The density, formation energy and volume per atom given below for 16 crystals of space group P4mm come from calculations with PBE in VASP 6.6.1.

| crystal | density (g/cm³) | formation energy (eV/atom) | volume per atom (Å³) |
|---|---|---|---|
| MgSc2Si2 | 2.17 | -0.04 | 26.07 |
| BaSc2Si2 | 2.79 | -0.35 | 33.74 |
| BaCa2AsP | 2.92 | -1.03 | 36.74 |
| LiTiNiCu | 5.41 | -0.13 | 13.60 |
| Ti2HgN2 | 6.25 | -0.84 | 17.24 |
| Ba2Pd4Sb3P | 7.28 | -0.69 | 25.01 |
| NbCr2MoN2 | 8.10 | -0.53 | 10.96 |
| SrHf2PbO6 | 8.66 | -2.97 | 14.34 |
| Al3CuAg3Pt | 8.67 | -0.18 | 15.88 |
| MnFeCoNi9 | 8.67 | -0.06 | 11.14 |
| CoBiO3 | 8.86 | -1.00 | 11.85 |
| Pd3IrSi4 | 9.04 | -0.52 | 14.32 |
| Al3PtRhRu | 9.58 | -0.94 | 13.86 |
| TaAlCu2 | 9.75 | -0.12 | 14.26 |
| W2Si3Ge | 10.31 | -0.22 | 14.08 |
| Al3CoPtIr | 10.88 | -0.81 | 13.41 |

No consistent trend links the formation energy to the volume per atom in these data.